**Numerical experiment: density and volume per atom of crystals that contain bismuth**

In this experiment 16 crystals that contain bismuth were calculated with PBE in VASP 6.6.1, and their density and volume per atom are set out below. Unlike the other quantities, the mean atomic mass requires no calculation beyond the formula.

```
crystal              density (g/cm³)  volume per atom (Å³)  mean atomic mass (u)
In5Bi7Te5Se7 (P1)                7.1                 31.52                134.49
CdBiO4 (P4/mmm)                  8.2                 12.99                 64.23
Si3Bi2TeSe2 (Cm)                 6.5                 25.27                 98.47
Bi2Te3 (R3m)                     7.8                 34.15                160.15
AgBi2 (cubic Laves)              9.0                 32.26                175.28
BiCl4F (F-43m)                   4.9                 20.97                 61.63
Si2BiTe2 (P6/mmm)                6.3                 27.32                104.07
BBi (R-3m)                       9.9                 18.49                109.89
GaBi2O3 (P-4m2)                  8.0                 18.51                 89.28
GeBiH3 (I4/mcm)                  7.6                 12.39                 56.93
NdBi2S3 (Cmmm)                   6.8                 26.63                109.73
AlBiO4 (F-43m)                   6.9                 12.02                 49.99
MoBi2 (fluorite)                10.6                 26.86                171.30
Si3Bi (Cmmm)                     6.0                 20.43                 73.31
InBiSe4 (F-43m)                  7.1                 24.76                106.61
BiSb2O2 (P4/mbm)                 6.4                 25.17                 96.90
```

Sorting the table by mean atomic mass shows the volume per atom increasing for the most part. BBi and BiSb2O2 do not fit the pattern. With 109.89 u, BBi has a higher mean atomic mass than BiSb2O2 with 96.90 u, yet the volume per atom of BBi (18.49 Å³) is smaller than that of BiSb2O2 (25.17 Å³).

Of the crystals in the table, Bi2Te3 has the largest volume per atom, at 34.15 Å³, and AlBiO4 the smallest, at 12.02 Å³. Averaged over the 4 crystals that contain tellurium, the volume per atom is 29.56 Å³, against 20.96 Å³ for the others.

As a rule, PBE yields volumes slightly above the measured values, with densities slightly below them.